## Electron affinity, minimum direct gap and ionisation energy across films that contain oxygen

The table lists electron affinity, minimum direct gap and ionisation energy for 13 films that contain oxygen. We compute every value with PBE+D3, running CP2K 2026.2. The geometry comes from another method: we relax each crystal structure with PBEsol before computing anything else.

\begin{tabular}{lrrrrr}
\hline
crystal & crystal structure & film & electron affinity (eV) & minimum direct gap (eV) & ionisation energy (eV) \\
\hline
Li2GeO3(100) & Cmc2\_1 & 9.6 Å & 2.548 & 3.804 & 6.316 \\
CdSO4(100) & Pmn2\_1 & 9.8 Å & 4.677 & 3.392 & 7.672 \\
AlGaO3(100) & C2/m & 5.8 Å & 3.761 & 3.122 & 6.883 \\
LaAgO2(11-20) & R-3m & 3.8 Å & 1.831 & 2.960 & 4.635 \\
SiGeO4(010) & Cmmm & 6.1 Å & 5.413 & 2.511 & 7.924 \\
Ga2O3(0001) & R-3c & 4.5 Å & 3.796 & 2.491 & 6.246 \\
SrCa3O4(010) & C2/m & 3.4 Å & 1.310 & 2.302 & 3.612 \\
CdSnO3(0001) & R-3 & 5.0 Å & 4.148 & 2.106 & 6.251 \\
Mg2Zn2Se3O(11-20) & – & 8 Å, O at the surface & 3.748 & 1.673 & 5.421 \\
MgZn5O6(10-10) & P31m & 9.7 Å & 4.722 & 1.607 & 6.318 \\
GaInO3(0001) & R-3 & 4.7 Å & 3.944 & 1.451 & 5.340 \\
La2O3(10-11) & P-3m1 & 8.9 Å & 0.877 & 1.284 & 2.161 \\
Mg2ZnO3(11-20) & P-3m1 & 7.5 Å & 3.436 & 1.137 & 4.573 \\
\hline
\end{tabular}

Of all these crystals, La2O3(10-11) shows the lowest ionisation energy at 2.161 eV, while SiGeO4(010) reaches 7.924 eV, the highest ionisation energy here. If we compare any two crystals, the one with the larger electron affinity most often has the higher ionisation energy as well. Not every pair follows it. GaInO3(0001) has an electron affinity of 3.944 eV and Li2GeO3(100) one of 2.548 eV, but the ionisation energy of GaInO3(0001) is 5.340 eV, which is lower than the 6.316 eV of Li2GeO3(100).